Table of maximum atomic spin moments, calculated with WC in SIESTA, covering 6 crystals that contain chromium. All crystal structures had first been relaxed with r2SCAN. The column of mean atomic mass was worked out from the formulae, not calculated.

| crystal | structure | max. spin moment of an atom (μB) | mean atomic mass (u) |
|---|---|---|---|
| ZrCr2CN2 | I4mm | 2.60 | 39.21 |
| CrTe | NiAs type | 3.87 | 89.80 |
| Sr2CrO4 | I4/mmm | 1.67 | 41.60 |
| Ca3HfCrO7 | I4mm | 1.77 | 38.56 |
| Ti2CrSiC4 | P3m1 | 1.88 | 27.98 |
| Cr2O3 | R-3c | 2.64 | 30.40 |

Range of maximum atomic spin moment: from 1.67 μB for Sr2CrO4 up to 3.87 μB for CrTe. Between the mean atomic mass and the maximum atomic spin moment there is no clear connection in this set. Averaged over the 3 crystals that contain oxygen, the maximum atomic spin moment is 2.03 μB. The remaining crystals average 2.78 μB.